### Films that contain tellurium: mean nearest-neighbour distance and ionisation energy

This table gives calculated mean nearest-neighbour distance and ionisation energy of 9 films that contain tellurium. The calculations were done with PBEsol in VASP 6.6.1.

| crystal | crystal structure | film | mean nearest-neighbour distance (Å) | ionisation energy (eV) |
|---|---|---|---|---|
| Ge2Sb2Te5(010) | Cm | 6.0 Å | 2.74 | 4.376 |
| Al2TeC(11-20) | R3m | 7.3 Å | 2.09 | 4.707 |
| CaPbTe2(11-20) | – | 9 Å, Te at the surface | 3.05 | 4.716 |
| MnCdTe2(11-20) | P3m1 | 6.8 Å | 2.69 | 4.846 |
| Ru2Te3S(010) | – | 13 Å, S at the surface | 2.52 | 4.870 |
| GaTlTe2(101) | I4/mcm | 5.3 Å | 2.79 | 4.877 |
| ZnCdTe2(110) | I-42d | 6.7 Å | 2.63 | 5.258 |
| Cd5Te4Se(11-20) | R3m | 6.8 Å | 2.72 | 5.322 |
| MgZnCd3Te5(11-20) | R3m | 9.0 Å | 2.71 | 5.391 |

No consistent trend connects the ionisation energies to the mean nearest-neighbour distances in this set. Crystals that contain cadmium, 4 in number, average 5.204 eV in ionisation energy, compared with 4.709 eV for the rest.

With mean nearest-neighbour distances of 2.74 Å and 2.72 Å, Ge2Sb2Te5(010) and Cd5Te4Se(11-20) are close in mean nearest-neighbour distance. Their ionisation energies, 4.376 eV and 5.322 eV, differ clearly. MgZnCd3Te5(11-20) has the highest ionisation energy in the table (5.391 eV), and Ge2Sb2Te5(010) has the lowest ionisation energy (4.376 eV).